Calculations with r2SCAN in the unnamed code give the work function and maximum atomic spin moment of the 15 films that contain cobalt shown in the table. Structural relaxation was carried out separately, with PBEsol, prior to these calculations.

| crystal | crystal structure | film | work function (eV) | max. spin moment of an atom (μB) |
|---|---|---|---|---|
| CoCuPt2(110) | Pmmm | 8.6 Å | 5.1 | 2.24 |
| MnFeCo2Ni2Pt2(110) | – | 8 Å, Fe at the surface | 5.0 | 3.57 |
| FeCo(110) | CsCl type | 9.9 Å | 5.0 | 3.09 |
| Fe2Co(010) | Fmmm | 9.9 Å | 4.9 | 2.95 |
| CoNiPd2(110) | Pmm2 | 8.5 Å | 4.9 | 2.22 |
| Fe5CoNi2(010) | Cmm2 | 9.6 Å | 4.9 | 3.15 |
| CoRh(001) | C2/m | 15.8 Å | 4.7 | 2.20 |
| Fe3CoNiPd(010) | Cm | 7.2 Å | 4.6 | 3.16 |
| La2Co2Se2O3(100) | I4/mmm | 4.0 Å | 4.6 | 2.17 |
| FeCoNi(010) | – | 9 Å, Fe at the surface | 4.5 | 3.06 |
| CoCu(11-20) | WC type | 7.4 Å | 4.5 | 2.04 |
| TaCo2Cu(11-20) | P3m1 | 5.3 Å | 4.4 | 1.95 |
| FeCo3(11-20) | P-6m2 | 7.4 Å | 4.3 | 3.07 |
| FeCo2(11-20) | P-6m2 | 3.7 Å | 4.3 | 3.08 |
| Mn2Fe2Co(100) | C2/m | 5.7 Å | 4.0 | 3.58 |

No clear trend connects the work function with the maximum atomic spin moment for these crystals. The work function ranges from 4.0 eV for Mn2Fe2Co(100) to 5.1 eV for CoCuPt2(110).